Calculations with r2SCAN in GPAW 26.7.0 gave Fermi velocity, density and volume per atom for 9 crystals of space group Cmmm. The table collects the results.

```
crystal  mean Fermi velocity (×10⁵ m/s)  density (g/cm³)  volume per atom (Å³)
Ti2AlCu                            3.20             5.13                15.077
TiTa3                              3.48            13.69                17.910
CuRh                               3.64            10.48                13.181
NbV                                4.16             7.54                15.841
Ta3W                               5.07            17.22                17.516
Cu3Ir                              5.45            12.54                12.672
TaMo                               6.72            13.71                16.766
ReW                                7.43            20.01                15.351
NbW3                               7.57            16.33                16.382
```

Where the Fermi velocity is higher, the density is usually higher too. Compare NbV with TiTa3. The Fermi velocity of NbV is higher: 4.16 ×10⁵ m/s against 3.48 ×10⁵ m/s. The density of NbV is lower: 7.54 g/cm³ against 13.69 g/cm³.